**Table of band gap and effective hole mass for crystals of four elements**

The following table holds calculated band gap and effective hole mass for 7 crystals of four elements. The calculations used r2SCAN and were run in GPAW.

```
crystal     structure  band gap (eV)  hole mass (mₑ)
Mg8TeSe3S4       P3m1            1.9            0.49
Al5InAs5P          Pm            1.5            0.28
Zn3Cd3TeS5       P3m1            0.7            0.32
ScAl2GaN4       P-42m            3.5            2.46
LaYIn2O6         P3m1            2.0            5.46
AlCuSeS          Pmm2            1.5            0.55
Lu2TaNbO8       I-4m2            4.8            1.53
```

Crystals with a larger effective hole mass tend to have a larger band gap as well, though not without exception. Compare LaYIn2O6 and Lu2TaNbO8: the first has the larger effective hole mass, 5.46 mₑ against 1.53 mₑ, but its band gap is smaller, 2.0 eV against 4.8 eV. The largest band gap in the table belongs to Lu2TaNbO8, the smallest band gap to Zn3Cd3TeS5.